On the minimum direct gaps of crystals that contain germanium

What follows is a table of 7 crystals that contain germanium together with their minimum direct gaps. The values are not measured but calculated, using HSE06 as implemented in VASP. All structures had first been relaxed with PBEsol, and the present calculations were carried out on these relaxed structures. The column of mean atomic masses is derived from the formulae and does not depend on the calculations.

<table>
<tr><th>crystal</th><th>structure</th><th>minimum direct gap (eV)</th><th>mean atomic mass (u)</th></tr>
<tr><td>TiGeO3</td><td>P4mm</td><td>4.02</td><td>33.70</td></tr>
<tr><td>GeO2</td><td>P4_2/mnm</td><td>3.57</td><td>34.88</td></tr>
<tr><td>Si4Ge</td><td>R-3m</td><td>2.02</td><td>36.99</td></tr>
<tr><td>HfTiGe2O6</td><td>Fm-3m</td><td>2.95</td><td>46.76</td></tr>
<tr><td>Hf2GeSnO8</td><td>P2/m</td><td>3.71</td><td>56.36</td></tr>
<tr><td>TiNiGe</td><td>half-Heusler</td><td>1.84</td><td>59.73</td></tr>
<tr><td>Cs2GeI3Cl3</td><td>R3m</td><td>1.09</td><td>91.72</td></tr>
</table>

Among these crystals the minimum direct gap is largest for TiGeO3, at 4.02 eV, and smallest for Cs2GeI3Cl3, at 1.09 eV. The mean atomic mass broadly moves against the minimum direct gap, so that crystals whose minimum direct gap is larger tend to have a mean atomic mass that is lower. The tendency does not hold everywhere. Compared with Si4Ge, Hf2GeSnO8 has the larger minimum direct gap (3.71 eV against 2.02 eV) but a mean atomic mass that is higher, 56.36 u against 36.99 u. Among the 4 crystals that contain oxygen, the minimum direct gap is 3.56 eV on average, while the remaining crystals give a mean of 1.65 eV.

It should be kept in mind that such calculations say nothing about whether every one of these crystals can be made. Some exist only on paper.